Calculated density, lattice parameter a and formation energy for a set of crystals of space group Fm-3m that contain nitrogen

The table lists density, lattice parameter a and formation energy for 7 crystals of space group Fm-3m that contain nitrogen, calculated at the PET-MAD-S 1.6 level with UPET.

| crystal | density (g/cm³) | a (Å) | formation energy (eV/atom) |
|---|---|---|---|
| YSc6AlN8 | 4.567 | 8.9785 | -2.04 |
| Sr6BiSbN2 | 5.227 | 10.3970 | -1.13 |
| K6NCl3 | 1.664 | 11.2313 | -1.08 |
| K6Br3N | 2.109 | 11.5423 | -1.03 |
| K6I3N | 2.414 | 12.0081 | -0.93 |
| Na6I3N | 2.914 | 10.6677 | -0.88 |
| Tl6I3N | 6.470 | 11.8503 | -0.10 |

Among these crystals, K6I3N shows the largest lattice parameter a and YSc6AlN8 the smallest, with 12.0081 Å and 8.9785 Å. A larger lattice parameter a tends to go with a higher formation energy. One departure: K6Br3N exceeds Na6I3N in lattice parameter a (11.5423 Å against 10.6677 Å), while its formation energy of -1.03 eV/atom is lower than the -0.88 eV/atom of Na6I3N. The 3 crystals that contain potassium have a mean lattice parameter a of 11.5939 Å, against 10.4734 Å for the rest.